Using SIESTA with LDA, we computed the degree of spin polarisation near the Fermi level, density of states near the Fermi level and net spin moment per atom of 7 crystals of three elements, and the table reports the results. The calculations start from structures that had been relaxed with r2SCAN.

```
crystal            degree of spin polarisation (%)  DOS within 0.2 eV of the Fermi level (states/eV per atom)  net moment per atom (μB)
TaAlCo2 (Heusler)                                8                                                      0.930                       0.3
CoCu2Sn (Heusler)                               44                                                      0.862                       0.2
FeCo4Ni4 (I4/mmm)                               66                                                      1.075                       1.3
Co6NiPd (Pmm2)                                  69                                                      1.024                       1.3
CoNi6Pd (P4/mmm)                                75                                                      1.423                       0.7
Sr2VO4 (I4/mmm)                                 81                                                      0.328                       0.1
TiVO4 (I-4m2)                                   88                                                      0.531                       0.2
```

As a rule, though not without exceptions, the crystals with the higher densities of states near the Fermi level also show the larger net spin moments per atom. Compared with Co6NiPd, CoNi6Pd has a higher density of states near the Fermi level (1.423 states/eV per atom versus 1.024 states/eV per atom) but a net spin moment per atom that is smaller (0.7 μB versus 1.3 μB), contrary to the general tendency. Averaged over the 3 crystals that contain nickel, the net spin moment per atom is 1.1 μB. For the remaining crystals, the average is 0.2 μB.